**Crystals that contain scandium and their volume per atom and shear modulus**

The calculations cover 15 crystals that contain scandium. They were run with PET-OMAD-S in UPET. The table collects the resulting volume per atom and shear modulus. The column for mean atomic mass comes from the chemical formula alone.

```
crystal,structure,volume per atom (Å³),shear modulus (GPa),mean atomic mass (u)
Sc2PbTe4,Pnma,29.455,21.19,115.36
Y3ScAg4,Im-3m,22.082,27.81,92.89
ScCdGe,P6_3mc,19.148,22.47,76.67
Sc3AlPb,Pm-3m,25.882,31.26,73.81
ScInAsN,P3m1,20.053,16.14,62.18
ScAl2In,P4/mmm,18.528,47.21,53.44
YScInN3,I4mm,12.737,104.47,48.45
ScCo2Si2,I4/mmm,13.234,94.52,43.80
ScAlInN3,Cm,13.196,55.35,38.13
LaSc6GaN8,C2/m,11.889,106.04,36.90
Y2Sc3AlN6,Cm,11.972,121.24,35.31
YSc6N7,R-3m,11.577,157.29,32.62
Sc5GaN6,P-6m2,12.805,73.94,31.55
ScN,P6_3/mmc,13.138,77.09,29.48
ScB2,P6/mmm,9.828,181.15,22.19
```

Look at the volume per atom and the shear modulus side by side. Where the volume per atom is larger, the shear modulus is mostly lower. Compare Sc3AlPb with ScCdGe. The volume per atom of Sc3AlPb is larger, 25.882 Å³ against 19.148 Å³. But the shear modulus of Sc3AlPb is higher, 31.26 GPa against 22.47 GPa. The range of the shear modulus runs from 16.14 GPa for ScInAsN to 181.15 GPa for ScB2.